Calculated density of states near the Fermi level and distance to the site's neighbours of point defects in crystals that contain beryllium

These are my PBE results from VASP for 12 point defects in crystals that contain beryllium, listing the density of states near the Fermi level and distance to the site's neighbours of each.

```
crystal     crystal structure                      defect  DOS within 0.4 eV of the Fermi level (states/eV per atom)  mean distance to neighbours (Å)
Be3Cd2TeS4                R3m  As-doped, cell of 30 atoms                                                      0.098                            2.244
BeGeAs2                   R3m  Bi-doped, cell of 28 atoms                                                      0.120                            2.765
ZnBe4Cu                 F-43m                      25% Pt                                                      0.137                            2.573
CaBe2Ge2               P4/nmm                    12.5% Ga                                                      0.139                            2.421
ZnBe4Pd                 F-43m  In-doped, cell of 24 atoms                                                      0.156                            2.674
Be2Cu             cubic Laves                    12.5% Pd                                                      0.172                            2.542
Be5Au                   F-43m                     2.5% Si                                                      0.172                            2.229
LiBe2GePb              P4/nmm  Si-doped, cell of 30 atoms                                                      0.185                            2.342
HfMnBe24                 C2/m  Zn-doped, cell of 26 atoms                                                      0.207                            2.460
Be4CdAu3                   R3                    6.25% Zn                                                      0.211                            2.861
Be2B             antifluorite  Ni-doped, cell of 48 atoms                                                      0.240                            1.962
BeCo                CsCl type  Ga-doped, cell of 32 atoms                                                      0.889                            2.344
```

As far as I can tell, the distance to the site's neighbours doesn't follow the density of states near the Fermi level here, in either direction. Of all the entries, Be4CdAu3 with 6.25% Zn comes out with the largest distance to the site's neighbours (2.861 Å), while the smallest distance to the site's neighbours belongs to Ni-doped Be2B (1.962 Å).